The table holds calculated density, formation energy and volume per atom of 10 crystals of four elements. Method: PBE. Program: VASP 6.6.1.

```
crystal      structure  density (g/cm³)  formation energy (eV/atom)  volume per atom (Å³)
CsRb3Br2F2      I4/mmm              3.3                      -2.128                36.844
MoSn3TeS7          R3m              4.4                      -0.327                25.222
AlGa3Sb2As2       Pmm2              4.9                      -0.237                26.866
AlGa3As3N           Cm              5.0                      -0.291                19.893
Ca4SnPbO8         P2/m              5.2                      -2.323                13.898
TaV2BiO10           Pm              5.5                      -1.965                14.043
ZrHfNb2O8         C2/m              6.5                      -2.954                12.491
Zr2HfCN2            C2              9.0                      -1.541                12.295
Ta3V2CrC6          P-6              9.7                      -0.004                10.955
In2CuAg4Pd        Pmm2              9.7                      -0.094                17.745
```

CsRb3Br2F2 has the largest volume per atom in the table, 36.844 Å³. The smallest volume per atom belongs to Ta3V2CrC6, with 10.955 Å³. Where the density is higher, the volume per atom is mostly smaller.

In2CuAg4Pd does not follow this. Its density is higher than that of ZrHfNb2O8, 9.7 g/cm³ against 6.5 g/cm³. Yet its volume per atom is larger: 17.745 Å³ against 12.491 Å³. Why is In2CuAg4Pd denser than ZrHfNb2O8, with a larger volume per atom? Its mean atomic mass is higher, 104 u against 49 u. Since density is mean atomic mass over volume per atom, this fully explains it. The crystals that contain oxygen number 3. Their volume per atom is 13.477 Å³ on average, against 21.403 Å³ for the others. Compared with measurement, PBE usually overestimates volumes slightly. Densities are underestimated slightly as a result.